# Calculated lattice parameter a and maximum zone-centre phonon frequency without LO shift across crystals of space group R3m

The table below lists the lattice parameter a and maximum zone-centre phonon frequency without LO shift of 12 crystals of space group R3m, all calculated with PBEsol in ABINIT.

```
crystal  a (Å)  max. phonon at Γ, no LO shift (cm⁻¹)
MgZnSe2  4.082                                   296
Zn2BeS3  3.664                                   585
MgS      4.016                                   370
InBSbP   3.901                                   680
TiSiC2   3.169                                   754
GeSnSeS  3.982                                   205
MgSe     4.215                                   312
SnPbSeS  4.189                                   184
ZrSiC2   3.284                                   767
GaBP2    3.513                                   722
Al4AsP3  3.906                                   454
AlBAsN   3.246                                   866
```

For maximum zone-centre phonon frequency without LO shift, the extremes are AlBAsN (866 cm⁻¹), with the highest value, and SnPbSeS (184 cm⁻¹), with the lowest value. In most cases, the crystals with a higher maximum zone-centre phonon frequency without LO shift show a smaller lattice parameter a. Counterexample: MgSe, maximum zone-centre phonon frequency without LO shift 312 cm⁻¹, lattice parameter a 4.215 Å, against GeSnSeS, maximum zone-centre phonon frequency without LO shift 205 cm⁻¹, lattice parameter a 3.982 Å. The maximum zone-centre phonon frequency without LO shift is higher for MgSe, the lattice parameter a larger. A mean maximum zone-centre phonon frequency without LO shift of 249 cm⁻¹ applies to the 4 crystals that contain selenium, against 650 cm⁻¹ for all other entries.